## Comparing crystals that contain sodium by density of states near the Fermi level and volume per atom

The table below lists the density of states near the Fermi level and volume per atom of 10 crystals that contain sodium, all calculated with PBE in CP2K 2026.2. Expect slightly low densities here, since PBE usually gives volumes a little larger than measured.

| crystal | DOS within 0.2 eV of the Fermi level (states/eV per atom) | volume per atom (Å³) |
|---|---|---|
| Ba6NaSc (P-6m2) | 1.967 | 52.947 |
| NaLaHf2Te6 (Amm2) | 0.136 | 36.308 |
| Na4Tl3Cd (P-4m2) | 0.276 | 27.303 |
| NaZnSb (P4/nmm) | 0.105 | 25.220 |
| NaLaTi2Se6 (P4/mmm) | 0.382 | 25.140 |
| NaLaTi2S6 (P4/mmm) | 0.215 | 21.388 |
| NaY2ScS4 (C2/m) | 0.347 | 20.585 |
| Na3SeS2 (P4/mmm) | 0.328 | 20.430 |
| NaIrSi3 (I4mm) | 0.362 | 17.094 |
| NaMoO2 (R-3m) | 0.280 | 10.545 |

No crystal in the table exceeds the density of states near the Fermi level of Ba6NaSc, at 1.967 states/eV per atom, and none falls below that of NaZnSb, at 0.105 states/eV per atom. In this set, the volume per atom does not follow the density of states near the Fermi level in any obvious way.